**On the minimum optical phonon frequency and band gap of crystals that contain magnesium**

For 8 crystals that contain magnesium, the table gives the minimum optical phonon frequency and band gap. The values come from calculations with PBEsol, carried out in VASP 6.6.1.

| crystal | structure | min. optical phonon at Γ (cm⁻¹) | band gap (eV) |
|---|---|---|---|
| MgAg2 | Cmcm | 64.02 | 0.000 |
| MgAl2 | cubic Laves | 114.18 | 0.000 |
| MgZnPd2 | Heusler | 132.40 | 0.000 |
| MgW | Cmmm | 110.98 | 0.000 |
| Mg6BiAs3 | R-3m | −56.08 | 0.000 |
| MgZn3SeS3 | P3m1 | 38.30 | 1.780 |
| MgTiO3 | R3m | −109.63 | 2.214 |
| Mg3NF3 | Pm-3m | 191.80 | 3.713 |

Among these crystals, Mg3NF3 reaches the highest minimum optical phonon frequency. The crystal with the lowest minimum optical phonon frequency is MgTiO3. In these data, the minimum optical phonon frequency and the band gap appear unrelated. PBEsol usually gives band gaps that are smaller than measured. Negative entries in the phonon table are to be read as imaginary frequencies. An imaginary frequency indicates that the structure is unstable in the given form.